The table below lists the bulk modulus, entropy at 298 K and elastic constant C33 of 7 crystals that contain thallium, calculated with PET-OMAD-S in UPET.

| crystal | bulk modulus (GPa) | entropy at 298 K (J/(K·mol of atoms)) | C33 (GPa) |
|---|---|---|---|
| LuTlTe2 (R-3m) | 33.63 | 53.4 | 55.38 |
| TlSbTe2 (R-3m) | 33.56 | 52.9 | 38.88 |
| TlCuSe2 (I-42d) | 55.12 | 43.2 | 69.38 |
| TlPd3 (I4/mmm) | 155.21 | 40.3 | 191.42 |
| LiTlSe2 (I-42d) | 29.99 | 39.3 | 45.85 |
| GaTlAsP (R3m) | 58.23 | 36.1 | 117.14 |
| NaTlO2 (R-3m) | 77.71 | 27.4 | 109.30 |

The data suggest a general tendency: where the bulk modulus is higher, the elastic constant C33 is usually higher too. One departure from the trend concerns TlSbTe2 and LiTlSe2. With 33.56 GPa against 29.99 GPa, TlSbTe2 has the higher bulk modulus, but its elastic constant C33 (38.88 GPa) is lower than that of LiTlSe2 (45.85 GPa).